This table holds calculated change in volume per atom and distance to the site's neighbours for 9 indium-doped crystals. The method is PET-OMat-S, and the program is UPET.

```
crystal    crystal structure                      defect  change in volume (%)  mean distance to neighbours (Å)
MgTe                     R3m  In-doped, cell of 42 atoms                   0.8                            2.909
Si5Ge3                   R3m  In-doped, cell of 48 atoms                   0.9                            2.583
AlSb             zinc blende  In-doped, cell of 32 atoms                   1.1                            2.830
Mn3Cd2Te5                R3m  In-doped, cell of 30 atoms                   1.2                            2.909
Mg3ZnSe4                Cmmm  In-doped, cell of 32 atoms                   1.4                            2.807
MgGeO3                   R-3  In-doped, cell of 40 atoms                   1.4                            2.186
TiSnPb2O6               P4mm  In-doped, cell of 40 atoms                   1.6                            2.145
SiGe3                   P3m1  In-doped, cell of 32 atoms                   1.7                            2.564
GaAl3N4                 P3m1  In-doped, cell of 32 atoms                   2.2                            2.100
```

Change in volume per atom ranges from 0.8 % for In-doped MgTe to 2.2 % for In-doped GaAl3N4. A larger distance to the site's neighbours tends to go with a smaller change in volume per atom. Compare In-doped Mn3Cd2Te5 with In-doped Si5Ge3. With 2.909 Å, In-doped Mn3Cd2Te5 has the larger distance to the site's neighbours (against 2.583 Å), yet its change in volume per atom of 1.2 % is larger than the 0.9 % of In-doped Si5Ge3. With almost equal distances to the site's neighbours, 2.583 Å and 2.564 Å, In-doped Si5Ge3 and In-doped SiGe3 still differ clearly in change in volume per atom: 0.9 % against 1.7 %.